**Crystals of space group P-3m1: density and volume per atom**

Below you'll find the density and volume per atom of 9 crystals of space group P-3m1. Everything was calculated in UPET 0.3.1 at the PET-OMat-S+D3(BJ) level. Just to be clear, the mean atomic mass comes from the formula, not from the calculations.

```
crystal,density (g/cm³),mean atomic mass (u),volume per atom (Å³)
Cs2TiF6,4.19,47.5,18.842
Ga2TeSe,5.27,86.5,27.270
CdCu2SnO4,6.78,52.8,12.926
InF3,5.40,43.0,13.201
Ga2S3,4.18,47.1,18.718
PtSn2Se6,7.19,100.7,23.265
Pt3SnS8,7.13,80.0,18.640
BaSrCd4As4,6.18,97.4,26.176
Sn2Se3S,5.65,84.4,24.810
```

There's a general trend here: the higher the mean atomic mass, the larger the volume per atom, more or less. One exception is CdCu2SnO4 against Ga2S3: CdCu2SnO4 has the higher mean atomic mass (52.8 u versus 47.1 u), but its volume per atom is smaller, 12.926 Å³ versus 18.718 Å³. PtSn2Se6 and Ga2TeSe don't follow it either: PtSn2Se6 has the higher mean atomic mass, 100.7 u to 86.5 u for Ga2TeSe, but a volume per atom of 23.265 Å³, which is smaller than the 27.270 Å³ of Ga2TeSe.